## Films that contain arsenic: electron affinity, ionisation energy and minimum direct gap

This table lists the electron affinity, ionisation energy and minimum direct gap of 11 films that contain arsenic, as calculated with PBE0@PBE in GPAW. Structures used here come from an earlier relaxation with LDA.

```
crystal,crystal structure,film,electron affinity (eV),ionisation energy (eV),minimum direct gap (eV)
Ga3AlAs4(010),Cm,4.0 Å,3.107,6.33,3.2
Al3GaSbAs3(010),Cm,4.1 Å,3.132,6.12,3.1
Al2InAs3(100),I-4m2,8.2 Å,3.550,5.90,2.8
LiBeAs(001),P4/nmm,12.1 Å,1.418,3.84,2.5
Ga2InAs3(100),Imm2,8.1 Å,3.314,5.64,2.5
AlGaSbAs(11-20),R3m,8.3 Å,3.543,5.53,2.4
Al3Sb2As(010),Imm2,19.0 Å,3.831,5.58,2.3
ZnGeAs2(110),I-42d,7.9 Å,4.029,5.62,2.2
B3SbAsP(11-20),P3m1,6.8 Å,4.098,5.70,1.9
In2SbAs(110),–,"9 Å, As at the surface",3.563,5.35,1.8
In5Sb3As2(110),–,"11 Å, As at the surface",3.663,5.25,1.6
```

Of all entries, B3SbAsP(11-20) has the largest electron affinity, at 4.098 eV, and LiBeAs(001) the smallest, at 1.418 eV. Where the minimum direct gap is larger, the electron affinity tends to be smaller. Against the tendency, Al3GaSbAs3(010) has a larger minimum direct gap than LiBeAs(001) (3.1 eV against 2.5 eV) and still an electron affinity that is larger, 3.132 eV against 1.418 eV.